This covers 15 crystals that contain titanium. For each one the table gives density, volume per atom and formation energy, calculated with PET-OMat-S in UPET.

| crystal | structure | density (g/cm³) | volume per atom (Å³) | formation energy (eV/atom) |
|---|---|---|---|---|
| Hf3Ti2N5 | I4/mmm | 10.603 | 10.982 | -1.786 |
| Ti4NiPt3Ge4 | R3m | 9.028 | 17.258 | -0.812 |
| Ti2TaNi2PdGe3 | Amm2 | 8.987 | 14.748 | -0.550 |
| Ti3Al2W3C4 | P-3m1 | 8.846 | 12.469 | -0.501 |
| Zr3Hf2TiN4 | Cm | 8.751 | 13.938 | -1.426 |
| TiCrRu2N2 | P4mm | 8.184 | 11.161 | 0.103 |
| TiNb2N3 | P-3m1 | 7.227 | 10.557 | -1.206 |
| ZrTi2PtSi4 | Pm | 6.555 | 15.655 | -0.636 |
| TiAl3Ni4 | Im-3m | 6.066 | 12.442 | -0.573 |
| TiVN2 | R-3m | 5.732 | 9.185 | -1.396 |
| ZrTiSi | P4/nmm | 5.229 | 17.695 | -0.769 |
| Ti2Si3Ge | P2/c | 4.772 | 14.652 | -0.506 |
| Ti4AlGaC2 | P-6m2 | 4.656 | 13.917 | -0.762 |
| TiSiN | I4_1md | 4.351 | 11.443 | -0.503 |
| Li5TiP3 | C2/c | 1.954 | 16.568 | -0.789 |

Density and formation energy don't seem related here. Neither one tells you much about the other. The density ranges from 1.954 g/cm³ for Li5TiP3 to 10.603 g/cm³ for Hf3Ti2N5. The mean density is 5.227 g/cm³ for the 4 crystals that contain silicon. For all others it is 7.276 g/cm³.